# Mean nearest-neighbour distance, density and transverse speed of sound of crystals that contain aluminium

Here we compare 11 crystals that contain aluminium by their mean nearest-neighbour distance, density and transverse speed of sound. Every value comes from an optPBE-vdW calculation in VASP 6.6.1.

\begin{tabular}{lrrr}
\hline
crystal & mean nearest-neighbour distance (Å) & density (g/cm³) & transverse speed of sound (km/s) \\
\hline
Mn2Al (I4/mmm) & 2.423 & 6.519 & 4.372 \\
AlAuTe2 (I-42d) & 2.703 & 6.364 & 1.650 \\
Zn2AlAuTe4 (I-42m) & 2.687 & 5.868 & 1.815 \\
Zn2AlAgTe4 (I-42m) & 2.690 & 5.217 & 1.868 \\
NbAlO4 (P2\_12\_12) & 1.934 & 4.872 & 4.539 \\
ZnAlSeN (R3m) & 2.118 & 4.759 & 3.180 \\
ZnAlSbSe (R3m) & 2.548 & 4.436 & 2.425 \\
NaZn2AlTe4 (I-42m) & 2.712 & 4.424 & 1.634 \\
ZnAlPSe (R3m) & 2.399 & 3.772 & 3.123 \\
MnAl2 (P4/mmm) & 2.512 & 3.739 & 4.357 \\
NaAlTe2 (I-42d) & 2.768 & 3.668 & 1.428 \\
\hline
\end{tabular}

- The transverse speed of sound ranges from 1.428 km/s for NaAlTe2 up to 4.539 km/s for NbAlO4.
- Crystals with a higher transverse speed of sound mostly have a smaller mean nearest-neighbour distance.
- The trend does not hold for Mn2Al and ZnAlSeN. The transverse speed of sound of Mn2Al (4.372 km/s) exceeds that of ZnAlSeN (3.180 km/s), while the mean nearest-neighbour distance of Mn2Al (2.423 Å) is larger than the 2.118 Å of ZnAlSeN.

These calculations do not show whether all of these crystals can actually be made, and some of them exist only on paper.